Calculations with PBEsol in Quantum ESPRESSO give the minimum direct gap and volume per atom of the 12 crystals of three elements shown in the table.

| crystal | structure | minimum direct gap (eV) | volume per atom (Å³) |
|---|---|---|---|
| Pb2SeS | R-3m | 0.179 | 26.958 |
| Zn2HgTe3 | P3m1 | 0.215 | 30.103 |
| Sc2Ge2Te5 | P-3m1 | 0.684 | 27.552 |
| ScBiN2 | C2/m | 0.805 | 13.867 |
| Cd4SeS3 | Pm | 0.816 | 25.628 |
| SiPbS3 | R3c | 1.381 | 26.711 |
| KCuO | I4/mmm | 1.381 | 19.074 |
| MgTiO3 | I4/mcm | 2.305 | 10.334 |
| Ca3Te2Se | P-6m2 | 2.358 | 29.445 |
| SiGe5N8 | Pm | 2.498 | 12.049 |
| HfTiO4 | I4_1md | 2.581 | 11.403 |
| Mg2ZnO3 | P-3m1 | 3.172 | 9.466 |

Minimum direct gap and volume per atom tend to move in opposite directions, a larger minimum direct gap mostly going with a smaller volume per atom. The tendency does not hold for Ca3Te2Se and ScBiN2: the minimum direct gap of Ca3Te2Se is larger (2.358 eV against 0.805 eV), while its volume per atom is larger (29.445 Å³ against 13.867 Å³).